# Calculated change in volume per atom and distance to the site's neighbours of point defects in crystals that contain indium

Each row gives one of 13 point defects in crystals that contain indium. The columns hold the change in volume per atom and distance to the site's neighbours, as calculated with r2SCAN in VASP.

```json
[
  {"crystal": "AlInAs2", "crystal structure": "P-3m1", "defect": "25% Sn", "change in volume (%)": 7.7, "mean distance to neighbours (Å)": 3.117},
  {"crystal": "GaInAsP", "crystal structure": "Cm", "defect": "25% Pb", "change in volume (%)": 5.5, "mean distance to neighbours (Å)": 2.746},
  {"crystal": "CuInS2", "crystal structure": "I-42d", "defect": "25% Ti", "change in volume (%)": 5.4, "mean distance to neighbours (Å)": 2.430},
  {"crystal": "Ga4InN5", "crystal structure": "I-4", "defect": "P-doped, cell of 30 atoms", "change in volume (%)": 4.1, "mean distance to neighbours (Å)": 2.242},
  {"crystal": "Al4GaInAs6", "crystal structure": "C222", "defect": "Sn-doped, cell of 24 atoms", "change in volume (%)": 2.4, "mean distance to neighbours (Å)": 2.628},
  {"crystal": "Al3InSb2AsP", "crystal structure": "Pmm2", "defect": "Te-doped, cell of 32 atoms", "change in volume (%)": 2.1, "mean distance to neighbours (Å)": 2.787},
  {"crystal": "InN", "crystal structure": "wurtzite", "defect": "25% Cd", "change in volume (%)": 1.2, "mean distance to neighbours (Å)": 2.219},
  {"crystal": "In2Ge2O7", "crystal structure": "C2/m", "defect": "H-doped, cell of 33 atoms", "change in volume (%)": 1.2, "mean distance to neighbours (Å)": 1.561},
  {"crystal": "Al5InSb6", "crystal structure": "Pm", "defect": "Sn-doped, cell of 24 atoms", "change in volume (%)": 0.1, "mean distance to neighbours (Å)": 2.668},
  {"crystal": "Al2GaInSb4", "crystal structure": "Cm", "defect": "Cd-doped, cell of 32 atoms", "change in volume (%)": -0.3, "mean distance to neighbours (Å)": 2.782},
  {"crystal": "Ga5In3N8", "crystal structure": "P3m1", "defect": "Al-doped, cell of 48 atoms", "change in volume (%)": -0.4, "mean distance to neighbours (Å)": 1.931},
  {"crystal": "InAs", "crystal structure": "zinc blende", "defect": "Ag-doped, cell of 32 atoms", "change in volume (%)": -0.9, "mean distance to neighbours (Å)": 2.549},
  {"crystal": "InTe", "crystal structure": "I4/mmm", "defect": "25% P, +1% biaxial strain in the (001) plane", "change in volume (%)": -5.4, "mean distance to neighbours (Å)": 2.958}
]
```

- Knowing the change in volume per atom of a crystal in this table says little about its distance to the site's neighbours.
- The distance to the site's neighbours is largest for AlInAs2 with 25% Sn, with 3.117 Å. It is smallest for H-doped In2Ge2O7, with 1.561 Å.
- Split the table into the 3 crystals that contain nitrogen and the rest. The mean distance to the site's neighbours is 2.131 Å for the first group and 2.623 Å for the second.